For each of 14 films with (11-20) faces, the surface energy and mean nearest-neighbour distance were calculated with PET-MAD-S 1.6 in UPET 0.3.1 and entered in the table below.

| crystal | crystal structure | film | surface energy (J/m²) | mean nearest-neighbour distance (Å) |
|---|---|---|---|---|
| HgSe(11-20) | wurtzite | 4.3 Å | 0.17 | 2.564 |
| KNaI2(11-20) | R-3m | 7.1 Å | 0.22 | 3.220 |
| ZnCdTe2(11-20) | P3m1 | 4.4 Å | 0.23 | 2.626 |
| Cd2PI(11-20) | P3m1 | 4.3 Å | 0.23 | 2.547 |
| GaInSbAs(11-20) | P3m1 | 4.3 Å | 0.34 | 2.513 |
| InAg(11-20) | WC type | 6.4 Å | 0.56 | 2.811 |
| VGe2Sb(11-20) | R3m | 3.6 Å | 0.75 | 2.445 |
| ScP(11-20) | P6_3/mmc | 7.4 Å | 1.47 | 2.573 |
| Al2O3(11-20) | R3m | 9.0 Å | 1.71 | 1.795 |
| Co2NiSi6(11-20) | P-3m1 | 5.6 Å | 1.78 | 2.276 |
| MoSiC2(11-20) | P3m1 | 6.2 Å | 1.92 | 1.874 |
| TaNbN(11-20) | P3m1 | 4.6 Å | 2.88 | 2.068 |
| HfNbC2(11-20) | P-6m2 | 6.4 Å | 3.54 | 2.131 |
| Ta6C2N(11-20) | P312 | 8.1 Å | 3.71 | 2.114 |

Of the crystals in the table, Ta6C2N(11-20) has the highest surface energy, at 3.71 J/m², and HgSe(11-20) the lowest, at 0.17 J/m². Sorting the table by mean nearest-neighbour distance shows the surface energy decreasing for the most part. A departure from this is found for HfNbC2(11-20) and Al2O3(11-20). Although the mean nearest-neighbour distance of HfNbC2(11-20) is larger (2.131 Å versus 1.795 Å), its surface energy is higher (3.54 J/m² versus 1.71 J/m²). The same holds for InAg(11-20) relative to HgSe(11-20). Its mean nearest-neighbour distance is larger (2.811 Å against 2.564 Å), while its surface energy is higher (0.56 J/m² against 0.17 J/m²). A mean surface energy of 3.06 J/m² is found for the 3 crystals that contain carbon, and of 0.94 J/m² for the rest.